Calculated densities of states near the Fermi level of crystals that contain molybdenum

Using LDA in SIESTA 5.4.2, we calculated the densities of states near the Fermi level of 11 crystals that contain molybdenum, and the results are collected in the table below. Before any of these values were calculated, the structures were relaxed using r2SCAN. The mean atomic mass is given by the formula of each crystal, not by the calculations.

| crystal | DOS within 0.2 eV of the Fermi level (states/eV per atom) | mean atomic mass (u) |
|---|---|---|
| TiMoCN (P4mm) | 0.550 | 42.46 |
| VMoN2 (P-3m1) | 0.477 | 43.73 |
| Sr2WMoO6 (Fm-3m) | 0.378 | 55.10 |
| ZrTiMo2Si4 (Pmm2) | 0.648 | 55.42 |
| WMo2Si5Ge (Cm) | 0.096 | 65.42 |
| Ti2Pd3MoGe3 (Amm2) | 0.783 | 80.98 |
| W3Mo2N5 (P-6m2) | 0.569 | 81.35 |
| TiAlWMo (P4mm) | 0.593 | 88.66 |
| TiNb2Mo5 (Cm) | 0.676 | 89.18 |
| Ta2WMo3 (P4/mmm) | 0.480 | 138.93 |
| TaW2Mo2 (C2/m) | 0.447 | 148.11 |

Of all the crystals here, Ti2Pd3MoGe3 has the highest density of states near the Fermi level, at 0.783 states/eV per atom, and WMo2Si5Ge the lowest density of states near the Fermi level, at 0.096 states/eV per atom. The density of states near the Fermi level and the mean atomic mass show no clear relation to each other here. Among the 5 crystals that contain titanium, the mean density of states near the Fermi level comes to 0.650 states/eV per atom, whereas the other crystals average 0.408 states/eV per atom. VMoN2 (0.477 states/eV per atom) and Ta2WMo3 (0.480 states/eV per atom) are a near match in density of states near the Fermi level. In mean atomic mass, however, they stand well apart, at 43.73 u and 138.93 u.